**Computed density of states near the Fermi level and distance to the site's neighbours, cadmium-doped crystals**

Calculated density of states near the Fermi level and distance to the site's neighbours for 10 cadmium-doped crystals are tabulated here. Method: PBEsol, program: unnamed code.

```
crystal	crystal structure	defect	DOS within 0.4 eV of the Fermi level (states/eV per atom)	mean distance to neighbours (Å)
VO2	P4_2/mnm	Cd-doped, cell of 24 atoms	0.45	2.1810
WN	WC type	Cd-doped, cell of 36 atoms	0.42	2.3267
ScN	rock salt	Cd-doped, cell of 54 atoms	0.13	2.3573
MnB2	P6/mmm	Cd-doped, cell of 24 atoms	0.34	2.3771
TiAlCo2	Heusler	Cd-doped, cell of 32 atoms	0.59	2.5851
AlPd	P2_13	Cd-doped, cell of 32 atoms	0.30	2.7077
AlAs	rock salt	Cd-doped, cell of 32 atoms	0.39	2.7365
NiPd2RuGe2	P-4m2	Cd-doped, cell of 24 atoms	0.60	2.9490
NaAg2	P6/mmm	Cd-doped, cell of 27 atoms	0.27	3.0178
Mg3Sc2Ru	P4/mmm	Cd-doped, cell of 54 atoms	0.46	3.1235
```

Of all entries, Cd-doped NiPd2RuGe2 has the highest density of states near the Fermi level at 0.60 states/eV per atom, while Cd-doped ScN has the lowest at 0.13 states/eV per atom. Knowing the density of states near the Fermi level of a crystal here says little about its distance to the site's neighbours.